Elemental crystals compared by volume per atom and density

The table lists the volume per atom and density of 8 elemental crystals, which we calculate with BLYP+D3(BJ) in the unnamed plane-wave code.

```
crystal        volume per atom (Å³)  density (g/cm³)
Os (hcp)                       14.2            22.21
Ge (I4_1/amd)                  19.2             6.29
Mg (hcp)                       20.6             1.96
Ag (fcc)                       16.9            10.61
Cu (Cmcm)                      11.7             9.01
Pt (fcc)                       15.4            21.08
Zr (hcp)                       21.8             6.95
Mo (P6/mmm)                    16.2             9.82
```

Of all crystals listed, Os shows the highest density, at 22.21 g/cm³, while Mg shows the lowest, at 1.96 g/cm³. The density mostly decreases as the volume per atom increases: a larger volume per atom usually comes with a lower density. Ag departs from this trend: its volume per atom is larger than that of Cu (16.9 Å³ against 11.7 Å³), yet its density is higher (10.61 g/cm³ against 9.01 g/cm³). Ag is denser than Cu despite its larger volume per atom. The reason lies in the mean atomic mass, 108 u for Ag against 64 u for Cu, which more than offsets the extra volume because density equals mean atomic mass over volume per atom.